## Maximum atomic spin moment and maximum gap near the Fermi level for a set of point defects in crystals that contain zirconium

The table below lists maximum atomic spin moment and maximum gap near the Fermi level for 8 point defects in crystals that contain zirconium. All values were calculated at the PBE level with SIESTA.

| crystal | crystal structure | defect | max. spin moment of an atom (μB) | max. gap near the Fermi level (eV) |
|---|---|---|---|---|
| Zr3Hf3N4O6 | Cm | C-doped, cell of 32 atoms | 0.415 | 1.97 |
| ZrHfTi2Se8 | Pm | Se vacancy (site 4 of 8), cell of 23 atoms | 0.583 | 0.47 |
| SrZrO3 | cubic perovskite | V-doped, cell of 40 atoms | 0.928 | 1.65 |
| ZrHfSi2O8 | I-4 | N-doped, cell of 24 atoms | 0.745 | 2.62 |
| ZrHfGe2O8 | I-4 | In-doped, cell of 24 atoms | 0.104 | 3.80 |
| ZrO2 | P2_1/c | 25% Nb | 0.676 | 2.82 |
| BaZrO3 | I4/mcm | La-doped, cell of 30 atoms | 0.197 | 3.07 |
| Zr3HfO8 | I-42m | 8.33% Bi | 0.153 | 2.95 |

V-doped SrZrO3 has the largest maximum atomic spin moment in this set (0.928 μB). The smallest value is that of In-doped ZrHfGe2O8 (0.104 μB). A larger maximum atomic spin moment mostly goes with a smaller maximum gap near the Fermi level in this set. N-doped ZrHfSi2O8 and the Se vacancy in ZrHfTi2Se8 do not follow this tendency. N-doped ZrHfSi2O8 has the larger maximum atomic spin moment (0.745 μB against 0.583 μB), but its maximum gap near the Fermi level (2.62 eV) is larger than that of the Se vacancy in ZrHfTi2Se8 (0.47 eV).